Effective electron mass and minimum direct gap for a set of crystals that contain oxygen

Below are 15 crystals that contain oxygen with their effective electron mass and minimum direct gap, as calculated using SIESTA 5.4.2 with LDA. Before these calculations, all structures were relaxed using PBE.

```
crystal             electron mass (mₑ)  minimum direct gap (eV)
MgZnCd2O4 (P3m1)                  0.10                    0.335
ScGa2InO6 (Cm)                    0.25                    1.755
SrCaSn2O6 (P4/mmm)                0.16                    0.804
MgZn4O5 (Cm)                      0.19                    1.187
Mg3CdO4 (P-4m2)                   0.29                    1.644
SnC2O6 (C222)                     0.69                    1.991
RbAlO2 (Fd-3m)                    0.38                    3.148
ZnSnO3 (R-3)                      0.17                    1.343
AlGaIn2O6 (Cm)                    0.19                    1.211
YScO3 (P2/m)                      1.16                    3.876
LiBiO3 (R-3c)                     0.43                    0.427
SnSiO4 (I4_1md)                   0.27                    1.879
Ge2SnO6 (C222)                    0.61                    2.223
ZrHfGe2O8 (I-4)                   0.78                    3.828
TiSnPb2O6 (P4/mmm)                0.71                    1.812
```

Minimum direct gap ranges from 0.335 eV for MgZnCd2O4 up to 3.876 eV for YScO3. Effective electron mass and minimum direct gap tend to rise together here, with some exceptions. One exception: LiBiO3 has the larger effective electron mass (0.43 mₑ against 0.25 mₑ for ScGa2InO6), yet its minimum direct gap (0.427 eV) is smaller than that of ScGa2InO6 (1.755 eV). The 3 crystals that contain zinc have a mean minimum direct gap of 0.955 eV. The others average 2.050 eV.